The table lists the maximum zone-centre phonon frequency without LO shift, mean nearest-neighbour distance, density and minimum optical phonon frequency of 11 crystals of space group R3m, calculated with PET-MAD-S 1.6 in UPET 0.3.1.

| crystal | max. phonon at Γ, no LO shift (cm⁻¹) | mean nearest-neighbour distance (Å) | density (g/cm³) | min. optical phonon at Γ (cm⁻¹) |
|---|---|---|---|---|
| GaIn4As5 | 253 | 2.583 | 5.49 | 32.2 |
| Hg2PCl | 302 | 2.545 | 6.85 | -29.8 |
| Cu5SeS4 | 333 | 2.241 | 4.90 | 40.8 |
| Zn5TeS4 | 336 | 2.356 | 4.55 | 40.1 |
| TiCdAsP | 424 | 2.408 | 4.47 | 53.1 |
| Si9Sn | 504 | 2.373 | 2.88 | 56.4 |
| GaIn6As5N2 | 529 | 2.398 | 5.84 | 26.0 |
| NbTlGeC | 619 | 2.379 | 7.50 | -41.5 |
| TiMoSiC | 629 | 2.235 | 5.94 | 185.6 |
| TiWPC | 629 | 2.229 | 8.99 | 192.7 |
| Al3Ga4N7 | 814 | 1.912 | 4.95 | 75.6 |

TiWPC has the highest minimum optical phonon frequency in the table (192.7 cm⁻¹). The lowest minimum optical phonon frequency is found for NbTlGeC (-41.5 cm⁻¹). In most of the table, where the minimum optical phonon frequency is higher, the mean nearest-neighbour distance is smaller. Compare GaIn4As5 (minimum optical phonon frequency 32.2 cm⁻¹, mean nearest-neighbour distance 2.583 Å) with NbTlGeC (minimum optical phonon frequency -41.5 cm⁻¹, mean nearest-neighbour distance 2.379 Å). The minimum optical phonon frequency is higher for GaIn4As5, but the mean nearest-neighbour distance is larger, contrary to the tendency. Of the crystals in the table, 3 contain titanium. Their mean minimum optical phonon frequency is 143.8 cm⁻¹, against 25.0 cm⁻¹ for the remaining crystals.

Frequencies listed as negative are imaginary. Their presence means that the structure, as given, is not stable. Such calculations leave open whether all these crystals can be made. Several of them exist only on paper.